Calculated band gaps of crystals of space group Pm that contain oxygen

The table lists the band gaps of 10 crystals of space group Pm that contain oxygen, calculated with PBE in Quantum ESPRESSO. The column for mean atomic mass is derived from the formula, not from the calculations.

\begin{tabular}{lrr}
\hline
crystal & mean atomic mass (u) & band gap (eV) \\
\hline
TaNb3O10 & 44 & 2.600 \\
Mg3Zn5O8 & 33 & 1.568 \\
HfTiSi2O8 & 34 & 1.800 \\
Mg3Hg5O8 & 75 & 0.000 \\
Ti2SnPb3O9 & 65 & 2.060 \\
Ta3SbO10 & 59 & 1.126 \\
LaYTi2O6 & 42 & 0.000 \\
La3LuO6 & 69 & 3.791 \\
LiNbSO & 37 & 0.000 \\
Mg3Cd5O8 & 48 & 0.623 \\
\hline
\end{tabular}

The band gap does not follow the mean atomic mass in any clear way here. In the series Mg3Zn5O8 1.568 eV, Mg3Cd5O8 0.623 eV, Mg3Hg5O8 0.000 eV, one element moves down a group of the periodic table, and the band gap falls at each step.